Computed mean nearest-neighbour distance, band gap, net spin moment per atom and formation energy of crystals of space group P2

All 7 crystals of space group P2 in the table were calculated in VASP 6.6.1 with PBEsol, and the mean nearest-neighbour distance, band gap, net spin moment per atom and formation energy given are the resulting values.

| crystal | mean nearest-neighbour distance (Å) | band gap (eV) | net moment per atom (μB) | formation energy (eV/atom) |
|---|---|---|---|---|
| MgCuMo2O8 | 1.8631 | 0.000 | 0.08 | -1.9541 |
| LaTiTaNbO8 | 1.9711 | 0.000 | 0.08 | -3.0254 |
| HfV2MoO8 | 1.9379 | 0.000 | 0.31 | -2.5370 |
| TiV2WO8 | 1.9080 | 0.000 | 0.33 | -2.5125 |
| HfTiVWO8 | 1.9390 | 0.000 | 0.23 | -2.7405 |
| ZrHfWMoO8 | 2.0004 | 0.000 | 0.28 | -2.5891 |
| HfTiNbMoO8 | 1.9751 | 0.000 | 0.22 | -2.7765 |

The mean nearest-neighbour distance ranges from 1.8631 Å for MgCuMo2O8 up to 2.0004 Å for ZrHfWMoO8. Broadly speaking, crystals whose mean nearest-neighbour distance is larger mostly have a lower formation energy. One exception is ZrHfWMoO8 against LaTiTaNbO8: ZrHfWMoO8 has the larger mean nearest-neighbour distance (2.0004 Å against 1.9711 Å), yet its formation energy is higher, at -2.5891 eV/atom compared with -3.0254 eV/atom.

Calculations with PBEsol generally underestimate band gaps compared with measurement.